Density, volume per atom, band gap and formation energy in a set of crystals of space group F-43m

The table gives the density, volume per atom, band gap and formation energy of 9 crystals of space group F-43m, all of which I computed at the PBE+D3(BJ) level using SIESTA.

| crystal | density (g/cm³) | volume per atom (Å³) | band gap (eV) | formation energy (eV/atom) |
|---|---|---|---|---|
| AlInBi2 | 6.53 | 35.6 | 0.000 | 0.13 |
| InAlSb2 | 4.95 | 32.3 | 0.520 | -0.06 |
| AlInAs2 | 4.67 | 25.9 | 0.693 | -0.30 |
| BaNaSrClO6 | 5.04 | 12.5 | 0.710 | -1.56 |
| ZnIn4HgS8 | 5.16 | 22.6 | 0.952 | -0.79 |
| AlInP2 | 3.66 | 23.1 | 1.257 | -0.36 |
| KAgSnF6 | 3.63 | 19.3 | 1.531 | -2.26 |
| KAgGeF6 | 3.55 | 17.4 | 2.129 | -2.25 |
| KAgSiF6 | 3.33 | 16.0 | 3.376 | -2.64 |

As a rule, though not without exceptions, the crystals with a higher density are those whose band gap is smaller. An exception: ZnIn4HgS8 has a higher density than InAlSb2 (5.16 g/cm³ against 4.95 g/cm³), yet its band gap of 0.952 eV is larger than the 0.520 eV of InAlSb2.

I find a mean density of 3.50 g/cm³ for the 3 crystals that contain fluorine, and of 5.00 g/cm³ for all others. At the upper end of the density values lies AlInBi2 with 6.53 g/cm³. At the lower end lies KAgSiF6 with 3.33 g/cm³. The series KAgSiF6 3.33 g/cm³, KAgGeF6 3.55 g/cm³, KAgSnF6 3.63 g/cm³ shows a steady rise in density from one member to the next.